Summary of minimum direct gap and lattice parameter c across crystals of space group Pbcn

Below are minimum direct gap and lattice parameter c of 13 crystals of space group Pbcn. All values come from PBE calculations run in VASP.

| crystal | minimum direct gap (eV) | c (Å) |
|---|---|---|
| Ga2O3 | 2.257 | 5.1915 |
| TiO2 | 2.621 | 4.9306 |
| CdF2 | 2.950 | 5.7575 |
| ScTaO4 | 3.331 | 5.0619 |
| TaAlO4 | 3.345 | 4.8053 |
| ZnF2 | 3.526 | 5.2466 |
| Sc2O3 | 3.627 | 5.5210 |
| MgH2 | 3.806 | 4.9191 |
| La2O3 | 3.998 | 6.2645 |
| ZrO2 | 4.235 | 5.2748 |
| SiO2 | 5.251 | 4.5278 |
| Al2O3 | 5.314 | 4.9857 |
| MgF2 | 7.036 | 5.1094 |

Across these entries the minimum direct gap and the lattice parameter c vary without a clear pattern between them.